Listed below are the isotopically pure lattice thermal conductivity at 300 K, mean nearest-neighbour distance and density of 11 crystals that contain sulfur, as obtained from calculations at the PET-OMat-S+D3(BJ) level with UPET 0.3.1.

| crystal | structure | lattice thermal conductivity at 300 K, single isotopes (W/(m K)) | mean nearest-neighbour distance (Å) | density (g/cm³) |
|---|---|---|---|---|
| Rb2PtS2 | Immm | 3.37 | 2.7655 | 5.541 |
| MgS | P6_3mc | 22.38 | 2.4339 | 2.103 |
| BaS | rock salt | 7.33 | 3.1945 | 4.314 |
| MgZn2S3 | R3m | 16.31 | 2.3455 | 3.410 |
| BaCu2S2 | I4/mmm | 2.07 | 2.5439 | 5.914 |
| MoS2 | P6_3/mmc | 74.22 | 2.3973 | 5.068 |
| CuInS2 | P3m1 | 4.89 | 2.3363 | 4.815 |
| LaSCl | P4/nmm | 3.28 | 2.8769 | 4.943 |
| Zn2CdSe2S | Imm2 | 9.06 | 2.4371 | 5.117 |
| CuSbS2 | Pnma | 3.34 | 2.3230 | 5.164 |
| ZrS2 | CdI2 type | 11.07 | 2.5574 | 3.940 |

Among the crystals in the table, MoS2 has the highest isotopically pure lattice thermal conductivity at 300 K, at 74.22 W/(m K), and BaCu2S2 has the lowest isotopically pure lattice thermal conductivity at 300 K, at 2.07 W/(m K). For most pairs of crystals in the table, the one with the higher density has the lower isotopically pure lattice thermal conductivity at 300 K.

MoS2 and BaS go against this tendency. MoS2 has the higher density of the two (5.068 g/cm³ against 4.314 g/cm³). Yet its isotopically pure lattice thermal conductivity at 300 K is higher: 74.22 W/(m K) against 7.33 W/(m K). Although MoS2 and Zn2CdSe2S are close in density, at 5.068 g/cm³ and 5.117 g/cm³, their isotopically pure lattice thermal conductivity at 300 K differs markedly, being 74.22 W/(m K) and 9.06 W/(m K) respectively.